Here are 8 crystals of space group Pm-3m. The columns show band gaps. These are calculated values. The method is WC, and the program is Elk 10.4.9. The crystal structures were relaxed beforehand with PBEsol. The atomic mass values are not results of the calculations. They follow from the composition in the formula.

| crystal | band gap (eV) | mean atomic mass (u) |
|---|---|---|
| AlIn3N4 | 0.56 | 53.4 |
| Li3OF | 4.82 | 11.2 |
| Hf3MoC4 | 0.00 | 84.9 |
| Na4ClF3 | 5.60 | 23.1 |
| Sc3HfN4 | 0.00 | 46.2 |
| Hf3TiC4 | 0.00 | 78.9 |
| ZrHf3C4 | 0.00 | 84.3 |
| Mg3NF3 | 3.71 | 20.6 |

Compare the band gap with the mean atomic mass. Crystals with a larger band gap mostly have a lower mean atomic mass. This is a tendency, not a rule. Not every pair fits. AlIn3N4 has the larger band gap, 0.56 eV compared with 0.00 eV for Sc3HfN4. Its mean atomic mass, 53.4 u, is higher than the 46.2 u of Sc3HfN4. Split the table into two groups. The 3 crystals that contain fluorine have a mean band gap of 4.71 eV. The rest average 0.11 eV.